## Calculated band gaps of crystals of space group Fd-3m that contain oxygen

The following table contains calculated values of the band gaps for 9 crystals of space group Fd-3m that contain oxygen. The calculations were performed in VASP 6.6.1 with HSE06. The crystal structures used here had previously been relaxed with PBEsol. It should be kept in mind that the mean atomic mass follows from the composition and was not calculated.

```
crystal	band gap (eV)	mean atomic mass (u)
RbOs2O6	0.0	62
CsOs2O6	0.0	68
CsRe2O6	0.0	67
NaAlO2	2.9	20
Lu2Zr2O7	3.8	59
Lu2Sn2O7	4.4	64
TiO2	4.9	27
La2Zr2O7	5.6	52
La2Hf2O7	6.0	68
```

Comparing band gap with mean atomic mass across the table does not reveal a consistent trend.